Point defects in crystals that contain aluminium and their distance to the site's neighbours and change in volume per atom

Below, 11 point defects in crystals that contain aluminium are listed together with their distance to the site's neighbours and change in volume per atom. All values were computed in the unnamed plane-wave code with PBEsol.

<table>
<tr><th>crystal</th><th>crystal structure</th><th>defect</th><th>mean distance to neighbours (Å)</th><th>change in volume (%)</th></tr>
<tr><td>Ti4AlN3</td><td>P6_3/mmc</td><td>16.7% S</td><td>2.440</td><td>5.952</td></tr>
<tr><td>Al2NiRu</td><td>Heusler</td><td>Si-doped, cell of 32 atoms</td><td>2.476</td><td>-0.406</td></tr>
<tr><td>AlIn6Sb4P3</td><td>R3m</td><td>Ti-doped, cell of 42 atoms</td><td>2.524</td><td>-0.809</td></tr>
<tr><td>AlIr</td><td>CsCl type</td><td>Ni-doped, cell of 32 atoms</td><td>2.532</td><td>-0.602</td></tr>
<tr><td>AlIn5Sb6</td><td>Pmm2</td><td>Si-doped, cell of 24 atoms</td><td>2.541</td><td>-2.491</td></tr>
<tr><td>Al2In3As5</td><td>R3m</td><td>Hg-doped, cell of 40 atoms</td><td>2.590</td><td>-0.258</td></tr>
<tr><td>Al2AsP</td><td>Cm</td><td>8.33% Sn</td><td>2.602</td><td>1.078</td></tr>
<tr><td>Al2Ru</td><td>Fddd</td><td>Fe-doped, cell of 48 atoms</td><td>2.609</td><td>-0.454</td></tr>
<tr><td>Al2GaAs2P</td><td>Cm</td><td>16.7% Te</td><td>2.675</td><td>1.868</td></tr>
<tr><td>Al5NiCu</td><td>R3m</td><td>Zn-doped, cell of 28 atoms</td><td>2.803</td><td>-0.414</td></tr>
<tr><td>Al2Cu</td><td>I4/mcm</td><td>6.25% Li</td><td>2.915</td><td>-0.140</td></tr>
</table>

The change in volume per atom ranges from -2.491 % for Si-doped AlIn5Sb6 to 5.952 % for Ti4AlN3 with 16.7% S. Neither a rising nor a falling trend of the distance to the site's neighbours with the change in volume per atom can be identified in these data. For the crystals that contain indium, 3 in number, the change in volume per atom averages -1.186 %. The others average 0.860 %.